## Crystals that contain indium: calculated Young's modulus, formation energy and mean nearest-neighbour distance

The Young's modulus, formation energy and mean nearest-neighbour distance given below for 9 crystals that contain indium come from calculations with PET-OMat-S+D3(BJ) in UPET. Unlike the other columns, the mean atomic mass comes straight from the chemical formula and was not calculated.

```
crystal             Young's modulus (GPa)  formation energy (eV/atom)  mean nearest-neighbour distance (Å)  mean atomic mass (u)
Sc5GaInN7 (Cm)                      310.2                       −1.50                               2.2052                 36.24
NaIn2AgSe4 (I-4)                     23.7                       −0.56                               2.6334                 84.55
AlGaInAs3 (Cm)                       82.8                       −0.27                               2.4857                 72.72
Al7InSb4As2P2 (Cm)                   82.1                       −0.21                               2.4813                 62.66
In3As2P (P6_3mc)                     67.9                       −0.16                               2.6000                 87.55
In4SbAs2P (P-42m)                    63.7                       −0.11                               2.6339                 95.23
In4SbP3 (P-43m)                      69.3                       −0.11                               2.6038                 84.25
AlIn4Sb3As2 (R3m)                    54.9                       −0.07                               2.6763                100.14
Al3Ga2InSb6 (Pm)                     67.5                       −0.06                               2.6718                 88.81
```

Of all the crystals listed, Sc5GaInN7 has the highest Young's modulus (310.2 GPa) and NaIn2AgSe4 the lowest (23.7 GPa). The Young's modulus and the mean nearest-neighbour distance broadly move in opposite directions: a higher Young's modulus usually comes with a smaller mean nearest-neighbour distance.

A counterexample is Al3Ga2InSb6, whose Young's modulus (67.5 GPa) is higher than that of NaIn2AgSe4 (23.7 GPa) but whose mean nearest-neighbour distance (2.6718 Å) is larger than the value for NaIn2AgSe4 (2.6334 Å). Taken as a group, the 3 crystals that contain gallium average 153.5 GPa in Young's modulus, against 60.3 GPa for all other entries.